Calculated maximum atomic spin moment and gap between filled and empty levels for point defects in crystals that contain nitrogen

The table lists maximum atomic spin moment and gap between filled and empty levels for 10 point defects in crystals that contain nitrogen. All values were calculated with revTPSS in VASP 6.6.1. The structures were relaxed beforehand with r2SCAN.

| crystal | crystal structure | defect | max. spin moment of an atom (μB) | gap between filled and empty levels (eV) |
|---|---|---|---|---|
| Si3Ge3N8 | P-6 | N-on-Ge antisite, cell of 28 atoms | 0.39 | 0.5 |
| AlN | wurtzite | Al vacancy, cell of 35 atoms | 0.43 | 0.5 |
| Al3Ga2InN6 | Cm | C-doped, cell of 36 atoms | 0.28 | 0.4 |
| SiGe2Sn3N8 | Pm | 12.5% C | 0.38 | 0.3 |
| AlBN2 | P3m1 | Ge-doped, cell of 36 atoms | 0.19 | 0.2 |
| Ti5SiN8 | I-4 | N interstitial, cell of 29 atoms | 0.21 | 0.2 |
| Al3B4N7 | R3m | 4.76% C | 0.31 | 0.1 |
| Ta3NbN4O4 | Cm | 25% C | 0.28 | 0.0 |
| ZnN2O6 | Pa-3 | Zn vacancy, cell of 35 atoms | 0.11 | 0.0 |
| MgGeN2 | R-3m | Ag-doped, cell of 28 atoms | 0.25 | 0.0 |

Crystals with a larger maximum atomic spin moment tend to have a larger gap between filled and empty levels. Ta3NbN4O4 with 25% C breaks the tendency. With 0.28 μB, its maximum atomic spin moment is larger than the 0.19 μB of Ge-doped AlBN2. Its gap between filled and empty levels of 0.0 eV is smaller than the 0.2 eV of Ge-doped AlBN2.